# Results: Young's modulus, bulk modulus, transverse speed of sound and longitudinal speed of sound of crystals that contain yttrium

For 11 crystals that contain yttrium, the Young's modulus, bulk modulus, transverse speed of sound and longitudinal speed of sound were computed with MACE-MPA-0 using MACE 0.3.16, and the results are collected in the following table.

```json
[
  {"crystal": "YScInN3", "structure": "P2/m", "Young's modulus (GPa)": 249, "bulk modulus (GPa)": 165.6, "transverse speed of sound (km/s)": 4.04, "longitudinal speed of sound (km/s)": 7.0},
  {"crystal": "Y2Re4Si2BC", "structure": "C2/m", "Young's modulus (GPa)": 170, "bulk modulus (GPa)": 176.8, "transverse speed of sound (km/s)": 2.47, "longitudinal speed of sound (km/s)": 5.0},
  {"crystal": "Y4Hf2TiSnO14", "structure": "C2/m", "Young's modulus (GPa)": 252, "bulk modulus (GPa)": 186.6, "transverse speed of sound (km/s)": 3.91, "longitudinal speed of sound (km/s)": 7.0},
  {"crystal": "YTaSiGeO8", "structure": "I-4m2", "Young's modulus (GPa)": 185, "bulk modulus (GPa)": 179.2, "transverse speed of sound (km/s)": 3.47, "longitudinal speed of sound (km/s)": 6.9},
  {"crystal": "YSc4GaN6", "structure": "P2/m", "Young's modulus (GPa)": 277, "bulk modulus (GPa)": 174.2, "transverse speed of sound (km/s)": 4.77, "longitudinal speed of sound (km/s)": 8.1},
  {"crystal": "Y2ScCu3O6", "structure": "C2/m", "Young's modulus (GPa)": 105, "bulk modulus (GPa)": 118.0, "transverse speed of sound (km/s)": 2.87, "longitudinal speed of sound (km/s)": 6.0},
  {"crystal": "YTaSiGe", "structure": "Pmc2_1", "Young's modulus (GPa)": 184, "bulk modulus (GPa)": 136.2, "transverse speed of sound (km/s)": 2.95, "longitudinal speed of sound (km/s)": 5.3},
  {"crystal": "YSc2AlN4", "structure": "P1", "Young's modulus (GPa)": 269, "bulk modulus (GPa)": 147.2, "transverse speed of sound (km/s)": 4.98, "longitudinal speed of sound (km/s)": 8.1},
  {"crystal": "YScSi2O7", "structure": "C2", "Young's modulus (GPa)": 166, "bulk modulus (GPa)": 141.1, "transverse speed of sound (km/s)": 4.18, "longitudinal speed of sound (km/s)": 7.9},
  {"crystal": "LaYCu2Te2O2", "structure": "P4mm", "Young's modulus (GPa)": 71, "bulk modulus (GPa)": 73.4, "transverse speed of sound (km/s)": 1.98, "longitudinal speed of sound (km/s)": 4.0},
  {"crystal": "LaYSb2", "structure": "R-3m", "Young's modulus (GPa)": 81, "bulk modulus (GPa)": 53.6, "transverse speed of sound (km/s)": 2.32, "longitudinal speed of sound (km/s)": 4.0}
]
```

Of the crystals listed, YSc4GaN6 has the highest Young's modulus, 277 GPa, and LaYCu2Te2O2 has the lowest Young's modulus, 71 GPa. A broad positive relation between Young's modulus and transverse speed of sound is observed: a higher Young's modulus mostly goes with a higher transverse speed of sound. Compare YTaSiGeO8 and YScSi2O7: the Young's modulus is higher for YTaSiGeO8 (185 GPa against 166 GPa), whereas the transverse speed of sound of YTaSiGeO8 is lower (3.47 km/s against 4.18 km/s). This does not follow the tendency. A mean Young's modulus of 265 GPa is obtained for the 3 crystals that contain nitrogen, compared with 152 GPa for the others. The calculations do not establish that every crystal listed can be made. Some of them are purely hypothetical.